## Lattice parameter b and band gap for a set of crystals of space group Pnma that contain selenium

Listed here are 14 crystals of space group Pnma that contain selenium with their lattice parameter b and band gap, calculated with PBE+D3(BJ) in VASP 6.6.1.

| crystal | b (Å) | band gap (eV) |
|---|---|---|
| BiSeI | 4.209 | 1.46 |
| Bi2Se3 | 4.120 | 0.87 |
| SbSeI | 4.109 | 1.31 |
| BiSeBr | 4.108 | 1.50 |
| BiSbSe3 | 4.052 | 0.73 |
| BiSeCl | 4.007 | 1.66 |
| SbSeBr | 3.997 | 1.20 |
| ScSbSe3 | 3.943 | 0.96 |
| Sb2SeS2 | 3.887 | 0.94 |
| SbAsSe3 | 3.845 | 0.41 |
| InSeBr | 3.841 | 1.13 |
| As2Se3 | 3.730 | 0.58 |
| P2Se3 | 3.557 | 0.34 |
| MoTeSe | 3.356 | 0.00 |

Crystals with a larger band gap mostly have a larger lattice parameter b as well. For BiSeCl and Bi2Se3 the order is not as expected. BiSeCl has a larger band gap (1.66 eV against 0.87 eV) and a smaller lattice parameter b (4.007 Å against 4.120 Å). A second deviation occurs for InSeBr and BiSbSe3. Although the band gap of InSeBr is larger (1.13 eV against 0.73 eV), its lattice parameter b is smaller (3.841 Å against 4.052 Å). The 5 crystals that contain bismuth have a mean lattice parameter b of 4.099 Å. The others have a mean of 3.807 Å.